## Mean nearest-neighbour distance and density of crystals that contain tungsten

This table lists the mean nearest-neighbour distance and density of 20 crystals that contain tungsten, calculated with PBE+D3(BJ) in VASP.

```json
[
  {"crystal": "ZrW3Se7S", "structure": "P3m1", "mean nearest-neighbour distance (Å)": 2.5530, "density (g/cm³)": 8.29},
  {"crystal": "WAsBr", "structure": "P-6m2", "mean nearest-neighbour distance (Å)": 2.6288, "density (g/cm³)": 9.78},
  {"crystal": "TiW3Se7S", "structure": "P3m1", "mean nearest-neighbour distance (Å)": 2.5173, "density (g/cm³)": 8.29},
  {"crystal": "W3MoTe8", "structure": "Pmm2", "mean nearest-neighbour distance (Å)": 2.7211, "density (g/cm³)": 9.52},
  {"crystal": "W3MoTe5Se3", "structure": "Pm", "mean nearest-neighbour distance (Å)": 2.6322, "density (g/cm³)": 9.13},
  {"crystal": "WS3", "structure": "P4/mbm", "mean nearest-neighbour distance (Å)": 2.1732, "density (g/cm³)": 3.41},
  {"crystal": "W4Se3S5", "structure": "P1", "mean nearest-neighbour distance (Å)": 2.4372, "density (g/cm³)": 8.54},
  {"crystal": "Ta2WMoS8", "structure": "Cm", "mean nearest-neighbour distance (Å)": 2.4213, "density (g/cm³)": 6.88},
  {"crystal": "ReWTe2Se2", "structure": "P3m1", "mean nearest-neighbour distance (Å)": 2.5914, "density (g/cm³)": 10.01},
  {"crystal": "Ta3WSeS7", "structure": "P3m1", "mean nearest-neighbour distance (Å)": 2.4618, "density (g/cm³)": 7.57},
  {"crystal": "WTeSe", "structure": "P-6m2", "mean nearest-neighbour distance (Å)": 2.6326, "density (g/cm³)": 9.84},
  {"crystal": "WMo3S8", "structure": "P6_3/mmc", "mean nearest-neighbour distance (Å)": 2.3993, "density (g/cm³)": 5.82},
  {"crystal": "ZrWSe2S2", "structure": "Pm", "mean nearest-neighbour distance (Å)": 2.5142, "density (g/cm³)": 6.66},
  {"crystal": "W3MoSe4S4", "structure": "P3m1", "mean nearest-neighbour distance (Å)": 2.4600, "density (g/cm³)": 8.13},
  {"crystal": "ReWSe4", "structure": "P2_1/m", "mean nearest-neighbour distance (Å)": 2.5211, "density (g/cm³)": 9.39},
  {"crystal": "W2Te3Se", "structure": "P3m1", "mean nearest-neighbour distance (Å)": 2.6647, "density (g/cm³)": 9.95},
  {"crystal": "W2SeS3", "structure": "C2/m", "mean nearest-neighbour distance (Å)": 2.4275, "density (g/cm³)": 8.31},
  {"crystal": "Ta3WSe5S3", "structure": "Pm", "mean nearest-neighbour distance (Å)": 2.4921, "density (g/cm³)": 8.37},
  {"crystal": "VW3Se3S5", "structure": "P3m1", "mean nearest-neighbour distance (Å)": 2.4229, "density (g/cm³)": 7.65},
  {"crystal": "HfWTeS3", "structure": "P3m1", "mean nearest-neighbour distance (Å)": 2.5287, "density (g/cm³)": 7.76}
]
```

The mean nearest-neighbour distance ranges from 2.1732 Å for WS3 to 2.7211 Å for W3MoTe8. Crystals with a higher density tend to have a larger mean nearest-neighbour distance as well, although the relation is not strict. The tendency does not hold for W4Se3S5 and HfWTeS3. Although the density of W4Se3S5 is higher (8.54 g/cm³ compared with 7.76 g/cm³), its mean nearest-neighbour distance, 2.4372 Å, is smaller than that of HfWTeS3, 2.5287 Å. A second departure from the tendency appears in the comparison of W2SeS3 with ZrWSe2S2. Here W2SeS3 has the higher density (8.31 g/cm³ versus 6.66 g/cm³), whereas its mean nearest-neighbour distance, 2.4275 Å, is smaller than the 2.5142 Å computed for ZrWSe2S2. Calculations of this kind do not show whether all of these crystals can be made. Some of them exist only on paper.